### The mean nearest-neighbour distance, density of states near the Fermi level and surface energy of films with (110) faces

Each of the 13 films with (110) faces in the table has its mean nearest-neighbour distance, density of states near the Fermi level and surface energy from a calculation with PBEsol, run in Quantum ESPRESSO 7.5.

```
crystal        crystal structure    film  mean nearest-neighbour distance (Å)  DOS within 0.2 eV of the Fermi level (states/eV per atom)  surface energy (J/m²)
Ta(110)                      bcc  11.6 Å                                 2.78                                                      1.332                    2.6
HfCoW(110)                  Fmmm   4.3 Å                                 2.42                                                      1.292                    2.6
Fe2CoNi2(110)               I4mm   3.5 Å                                 2.37                                                      1.157                    2.7
AlFe(110)              CsCl type   8.0 Å                                 2.48                                                      0.962                    2.2
Mo(110)                      bcc   8.9 Å                                 2.63                                                      0.937                    3.2
RuO2(110)                   Pa-3   6.8 Å                                 1.89                                                      0.613                    1.9
ScAlAg2(110)             Heusler   4.6 Å                                 2.74                                                      0.611                    1.3
Sn(110)                 I4_1/amd   4.1 Å                                 2.94                                                      0.566                    0.6
Li2InPd(110)               F-43m   6.7 Å                                 2.64                                                      0.514                    1.0
Li2MgTl(110)             Heusler   9.4 Å                                 2.94                                                      0.417                    0.7
MnPtAs(110)         half-Heusler   8.4 Å                                 2.51                                                      0.393                    1.3
MgAu(110)              CsCl type  13.8 Å                                 2.79                                                      0.291                    1.0
ZrTi2CN2(110)               I4mm   8.7 Å                                 2.06                                                      0.267                    1.5
```

The density of states near the Fermi level ranges from 0.267 states/eV per atom for ZrTi2CN2(110) to 1.332 states/eV per atom for Ta(110). In general, the surface energy is higher where the density of states near the Fermi level is higher, though not in every case. Sn(110) and ZrTi2CN2(110) go against the tendency. With 0.566 states/eV per atom against 0.267 states/eV per atom, the density of states near the Fermi level of Sn(110) is higher, while its surface energy, 0.6 J/m², is lower than that of ZrTi2CN2(110), 1.5 J/m².